Here we have 17 point defects in crystals that contain hafnium, and the table gives their distance to the site's neighbours, density of states near the Fermi level and change in volume per atom as we calculate them with rev-vdW-DF2 in VASP.

```
crystal      crystal structure                                                                defect  mean distance to neighbours (Å)  DOS within 0.4 eV of the Fermi level (states/eV per atom)  change in volume (%)
HfPtTeSe3                   Pm                                                               16.7% I                           2.8503                                                        0.4                 4.930
HfPtSe4                  P-3m1                                             P-doped, cell of 24 atoms                           2.3821                                                        0.2                −1.830
ZrHfTi2Se8                P3m1                                                               4.17% P                           2.4387                                                        0.3                −0.948
HfTiSe4                  P-3m1                                            Al-doped, cell of 24 atoms                           2.5817                                                        0.3                −1.263
HfTaSe4                  P-3m1                                            Nb-doped, cell of 24 atoms                           2.6383                                                        0.4                −0.025
HfReSe2S2                P-6m2  Br-doped, +2.4% biaxial strain in the (0001) plane, cell of 24 atoms                           2.7713                                                        0.5                 0.513
HfTeSe                   P-6m2                    12.5% Sb, −0.5% biaxial strain in the (0001) plane                           2.8564                                                        0.5                −0.451
HfWSe2S2                  P3m1                                            Bi-doped, cell of 24 atoms                           2.7917                                                        0.2                 1.988
ZrHf3Te4Se4               P3m1                                             P-doped, cell of 36 atoms                           2.5352                                                        0.3                −0.552
ZrHfTe2Se2               P-3m1                                            In-doped, cell of 24 atoms                           2.9650                                                        0.3                 2.397
HfTe2                CdI2 type                      25% Ta, −2.4% biaxial strain in the (0001) plane                           2.8255                                                        0.4                −0.655
ZrHfTa2Se8                P2/m                                                              6.25% As                           2.6274                                                        0.4                −0.402
HfTaSnSe6                 P3m1                                            Al-doped, cell of 36 atoms                           2.5738                                                        0.3                −1.654
Hf4TeSe7                  P3m1                                                              14.3% Cl                           2.6517                                                        0.3                −2.041
Hf2TaSe6                 P-3m1                                            Sb-doped, cell of 36 atoms                           2.8348                                                        0.3                 0.537
HfMoTe2S2                P-6m2                                                              12.5% Bi                           3.2576                                                        0.5                 0.602
ZrHf2Te2Se4               P3m1                                             I-doped, cell of 36 atoms                           2.9659                                                        0.3                 1.320
```

The distance to the site's neighbours runs from 2.3821 Å for P-doped HfPtSe4 up to 3.2576 Å for HfMoTe2S2 with 12.5% Bi. The table shows a clear tendency. Crystals whose change in volume per atom is larger mostly have a distance to the site's neighbours that is larger too. P-doped ZrHf3Te4Se4 breaks this: its change in volume per atom is −0.552 % against −2.041 % for Hf4TeSe7 with 14.3% Cl, so it has the larger change in volume per atom, yet its distance to the site's neighbours of 2.5352 Å is smaller than the 2.6517 Å of Hf4TeSe7 with 14.3% Cl. We get a mean distance to the site's neighbours of 2.9402 Å for the 3 crystals that contain sulfur and 2.6948 Å for all the others.